## Table of surface energy and mean nearest-neighbour distance for films with (010) faces

Below are the surface energy and mean nearest-neighbour distance of 18 films with (010) faces. These were computed, not measured. We used PET-OMAD-S as run in UPET.

| crystal | crystal structure | film | surface energy (J/m²) | mean nearest-neighbour distance (Å) |
|---|---|---|---|---|
| PbF2(010) | Pnma | 5.8 Å | 0.36 | 2.38 |
| BaS2(010) | C2/c | 4.7 Å | 0.43 | 2.40 |
| CuAsS(010) | Pnma | 7.5 Å | 0.46 | 2.23 |
| Ca2ZnSn(010) | Amm2 | 8.7 Å | 0.69 | 2.91 |
| AlGa3AsP3(010) | Cm | 5.9 Å | 0.88 | 2.35 |
| HfWO4(010) | Cmmm | 7.0 Å | 1.04 | 1.97 |
| ScCu(010) | Cmcm | 14.8 Å | 1.10 | 2.63 |
| Al2Cu(010) | Cmmm | 5.8 Å | 1.20 | 2.61 |
| ScZrGa2Ge2(010) | Amm2 | 5.8 Å | 1.36 | 2.75 |
| TiPdSi2(010) | Pmc2_1 | 4.8 Å | 1.46 | 2.40 |
| Si2C(010) | C2/m | 8.1 Å | 1.49 | 1.75 |
| Zr2HfCN2(010) | Imm2 | 9.1 Å | 1.55 | 2.21 |
| PdPtSi2(010) | Pmn2_1 | 5.5 Å | 1.65 | 2.39 |
| WMoSi2Ge2(010) | Cmmm | 8.1 Å | 1.91 | 2.55 |
| Si2SnN4(010) | P2_1/m | 4.6 Å | 2.18 | 1.73 |
| FeNiB2(010) | Pmn2_1 | 15.6 Å | 2.67 | 1.94 |
| TiW2(010) | Cmmm | 6.7 Å | 2.78 | 2.67 |
| NbMo5(010) | Cmmm | 13.3 Å | 3.04 | 2.68 |

No clear pattern connected surface energy with mean nearest-neighbour distance among these crystals. The largest mean nearest-neighbour distance belonged to Ca2ZnSn(010). It came to 2.91 Å. The smallest belonged to Si2SnN4(010), at 1.73 Å.